Computed minimum direct gaps of crystals of space group F-43m that contain oxygen

We calculated the minimum direct gaps of 9 crystals of space group F-43m that contain oxygen with PBE0. The calculations were run in VASP 6.6.1, and the results are collected in the table below. Before these calculations, the structures had been relaxed with another method, PBEsol. The mean atomic mass listed here follows from the formula alone and is not an output of the calculations.

\begin{tabular}{lrr}
\hline
crystal & minimum direct gap (eV) & mean atomic mass (u) \\
\hline
Mg4TiSiO8 & 7.26 & 21.5 \\
Mg4SiGeO8 & 6.60 & 23.3 \\
TiSiO4 & 6.88 & 23.3 \\
Mg4SiSnO8 & 5.71 & 26.6 \\
SiGeO4 & 6.73 & 27.5 \\
ZrSiO4 & 7.16 & 30.6 \\
GeSnO4 & 4.64 & 42.6 \\
SrLiHfBiO6 & 4.07 & 57.8 \\
NaSrHfBiO6 & 4.01 & 59.4 \\
\hline
\end{tabular}

Of the crystals listed, Mg4TiSiO8 has the largest minimum direct gap, at 7.26 eV, and NaSrHfBiO6 has the smallest minimum direct gap, at 4.01 eV. The minimum direct gap and the mean atomic mass tend to run in opposite directions here. Where the minimum direct gap is larger, the mean atomic mass is mostly lower. One exception is ZrSiO4. Its minimum direct gap is larger than that of Mg4SiGeO8 (7.16 eV against 6.60 eV), yet its mean atomic mass is higher (30.6 u against 23.3 u).